Calculated mean nearest-neighbour distance and isotopically pure lattice thermal conductivity at 300 K for crystals of two elements

This table holds mean nearest-neighbour distance and isotopically pure lattice thermal conductivity at 300 K for 13 crystals of two elements, each obtained from rev-vdW-DF2 calculations run in VASP.

```
crystal	mean nearest-neighbour distance (Å)	lattice thermal conductivity at 300 K, single isotopes (W/(m K))
BN (zinc blende)	1.57	1790.0
NiO2 (CdI2 type)	1.88	230.0
PtO2 (CdI2 type)	2.05	270.6
AsP5 (Cm)	2.28	14.1
GaS (R-3m)	2.35	20.2
WS2 (P6_3/mmc)	2.42	175.2
BeTe (P-3m1)	2.46	19.3
BeTe (R-3m)	2.46	18.4
GaSe (P-6m2)	2.47	12.7
HfS2 (CdI2 type)	2.54	12.5
SnS2 (CdI2 type)	2.59	9.5
SnSe2 (CdI2 type)	2.75	4.9
MgTe (R-3m)	2.80	5.6
```

The isotopically pure lattice thermal conductivity at 300 K is highest for BN at 1790.0 W/(m K) and lowest for SnSe2 at 4.9 W/(m K). A larger mean nearest-neighbour distance tends to go with a lower isotopically pure lattice thermal conductivity at 300 K in this set. The trend breaks for WS2 and AsP5. Although the mean nearest-neighbour distance of WS2 is larger, at 2.42 Å against 2.28 Å, its isotopically pure lattice thermal conductivity at 300 K of 175.2 W/(m K) is higher than the 14.1 W/(m K) of AsP5.